Surface energy and density of states near the Fermi level of films that contain cobalt

Here we look at 20 films that contain cobalt. For each one, r2SCAN calculations in the unnamed plane-wave code gave the surface energy and density of states near the Fermi level shown in the table.

| crystal | crystal structure | film | surface energy (J/m²) | DOS within 0.2 eV of the Fermi level (states/eV per atom) |
|---|---|---|---|---|
| Al3CoRhRu(010) | Amm2 | 10.3 Å | 2.46 | 0.404 |
| CoIrSi4(101) | P4/mmm | 6.4 Å | 1.29 | 0.429 |
| CoPtSi2(010) | Pmc2_1 | 5.9 Å | 2.24 | 0.446 |
| ZrCoBC(100) | P4/nmm | 8.4 Å | 3.03 | 0.463 |
| Hf3CoPd2Ge3(010) | Amm2 | 17.7 Å | 2.11 | 0.477 |
| CoNi2Si6(100) | I4/mmm | 5.7 Å | 1.73 | 0.494 |
| Al4CoIr2(0001) | R-3m | 19.9 Å | 1.62 | 0.502 |
| Co2NiSi6(100) | I4/mmm | 7.5 Å | 1.83 | 0.510 |
| CoIrSiGe(100) | P2_1 | 18.4 Å | 1.65 | 0.511 |
| Al2CoIr(110) | Heusler | 8.3 Å | 2.22 | 0.551 |
| CoPdO2(10-10) | R-3m | 5.0 Å | 2.14 | 0.553 |
| CoCuSn2(10-10) | P-3m1 | 6.9 Å | 1.12 | 0.579 |
| CoSn2(101) | I4/mcm | 8.2 Å | 0.77 | 0.637 |
| Al2Co(001) | I4/mmm | 16.6 Å | 1.82 | 0.643 |
| Al2CoRu(110) | P4/mmm | 10.3 Å | 2.44 | 0.664 |
| CoNiAs2(11-20) | P-3m1 | 5.4 Å | 1.32 | 0.715 |
| Co3Rh(311) | Cu3Au type | 6.5 Å | 2.48 | 0.815 |
| CoNiSiGe(010) | Pmn2_1 | 5.3 Å | 2.25 | 0.842 |
| FeCo8Ni3(10-10) | P-31m | 7.4 Å | 2.61 | 0.893 |
| V2CoRuGe2(100) | Pmn2_1 | 5.7 Å | 1.97 | 0.894 |

There is no clear tendency between surface energy and density of states near the Fermi level among these crystals. V2CoRuGe2(100) has the highest density of states near the Fermi level, 0.894 states/eV per atom, and Al3CoRhRu(010) the lowest, 0.404 states/eV per atom. For Al3CoRhRu(010) the surface energy is 2.46 J/m² and the density of states near the Fermi level 0.404 states/eV per atom. For Al2CoRu(110) these are 2.44 J/m² and 0.664 states/eV per atom: nearly the same surface energy, clearly different density of states near the Fermi level.